# Summary of volume per atom and density across crystals that contain titanium

Entries: 11 crystals that contain titanium. Columns: volume per atom and density, as calculated with r2SCAN in the unnamed code. The atomic mass column is taken from the formula and was not calculated.

| crystal | structure | mean atomic mass (u) | volume per atom (Å³) | density (g/cm³) |
|---|---|---|---|---|
| TiAlIrRu | F-43m | 92.0 | 13.91 | 10.985 |
| TiCu4Ag | F-43m | 68.3 | 13.16 | 8.622 |
| Ti3Hg | Cu3Au type | 86.0 | 17.44 | 8.193 |
| TiVGe | P4/nmm | 57.1 | 14.95 | 6.347 |
| Sr2TiSnO6 | I4/m | 43.8 | 12.58 | 5.780 |
| Ti3CrCN3 | Cm | 31.2 | 9.46 | 5.477 |
| BaCaTi2O6 | I-42m | 36.9 | 12.05 | 5.088 |
| CaTiTeO2 | P3m1 | 49.5 | 16.50 | 4.983 |
| TiAlCu | half-Heusler | 46.1 | 16.08 | 4.763 |
| Ti3NbO8 | P2/m | 30.4 | 10.76 | 4.689 |
| Ca2TiSnO6 | P4/mmm | 34.3 | 12.22 | 4.658 |

The volume per atom and the mean atomic mass tend to rise together, with some exceptions. The comparison between CaTiTeO2 and TiAlIrRu breaks the pattern. The volume per atom is 16.50 Å³ for CaTiTeO2 and 13.91 Å³ for TiAlIrRu, but the mean atomic mass of CaTiTeO2, 49.5 u, is lower than the 92.0 u found for TiAlIrRu.